# Computed volume per atom, density and formation energy: crystals that contain niobium

For 16 crystals that contain niobium, the volume per atom, density and formation energy were calculated with r2SCAN. The calculations were run in VASP 6.6.1, and the results are collected in the table. The mean atomic mass is derived from the formula of each crystal rather than calculated.

| crystal | structure | volume per atom (Å³) | mean atomic mass (u) | density (g/cm³) | formation energy (eV/atom) |
|---|---|---|---|---|---|
| Sc2TaNbO8 | C222 | 13.23 | 40.98 | 5.15 | -3.422 |
| KLiTaNbO6 | R3 | 12.37 | 41.59 | 5.58 | -2.843 |
| Zr3NbN4 | P-6m2 | 11.68 | 52.83 | 7.51 | -1.769 |
| TaNb4VN6 | P-62m | 10.50 | 57.30 | 9.06 | -1.353 |
| Nb2CrMoN2 | P4mm | 11.75 | 60.30 | 8.52 | -0.881 |
| TaNbVN3 | Pm | 10.14 | 61.14 | 10.01 | -1.322 |
| Ta2NbWO8 | Pmmm | 11.62 | 63.89 | 9.13 | -2.600 |
| NbW2MoSi8 | P2/m | 13.68 | 65.10 | 7.90 | -0.372 |
| TiNbPb2O6 | P4/mmm | 12.83 | 65.12 | 8.43 | -2.417 |
| Nb2Co3Ni | P6_3/mmc | 12.45 | 70.22 | 9.37 | -0.038 |
| Ti3NbMo4 | P4/mmm | 15.98 | 77.54 | 8.06 | -0.049 |
| Ta3Nb3C2S4 | P-3m1 | 14.41 | 81.15 | 9.35 | -0.637 |
| Ta3Nb3C4 | P3m1 | 13.34 | 86.96 | 10.82 | -0.467 |
| TaNbAs4 | P2/m | 18.14 | 95.59 | 8.75 | -0.579 |
| NbReW | Cmme | 16.11 | 154.32 | 15.90 | -0.088 |
| NbIr6Mo | P-6m2 | 14.66 | 167.77 | 19.00 | -0.531 |

A tendency can be seen for the mean atomic mass to be higher in crystals whose volume per atom is larger. Sc2TaNbO8 and Ta2NbWO8 go against this. Although the volume per atom of Sc2TaNbO8 (13.23 Å³) is larger than that of Ta2NbWO8 (11.62 Å³), a lower mean atomic mass is obtained for Sc2TaNbO8: 40.98 u against 63.89 u. Ti3NbMo4 and NbReW are almost alike in volume per atom (15.98 Å³, 16.11 Å³) but clearly apart in mean atomic mass (77.54 u, 154.32 u).